## Calculated volume per atom, electronic permittivity and birefringence for crystals that contain bromine

The table lists the volume per atom, electronic permittivity and birefringence of 8 crystals that contain bromine, calculated with r2SCAN in the unnamed code.

| crystal | structure | volume per atom (Å³) | electronic relative permittivity | birefringence, extraordinary less ordinary index |
|---|---|---|---|---|
| AcBrO | P4/nmm | 23.496 | 4.1 | -0.0386 |
| Ac2BrClO2 | P4mm | 22.595 | 3.9 | -0.0383 |
| Cs3Bi2Br9 | P-3m1 | 39.697 | 3.7 | -0.0031 |
| Cs2PtBr6 | Fm-3m | 35.028 | 3.6 | 0.0000 |
| Li2BrCl | P4/mmm | 18.715 | 3.0 | -0.0058 |
| CsBr | CsCl type | 40.411 | 2.9 | 0.0000 |
| KBrO3 | R3m | 16.913 | 2.8 | -0.1325 |
| RbBrO3 | R3m | 17.978 | 2.7 | -0.1328 |

For the rest of the table the mean birefringence is -0.0022, compared with -0.0856 for the 4 crystals that contain oxygen. Crystals with a higher birefringence mostly have a larger volume per atom as well. The tendency fails for Li2BrCl and AcBrO. Although Li2BrCl has the higher birefringence, -0.0058 against -0.0386, its volume per atom of 18.715 Å³ is smaller than the 23.496 Å³ of AcBrO.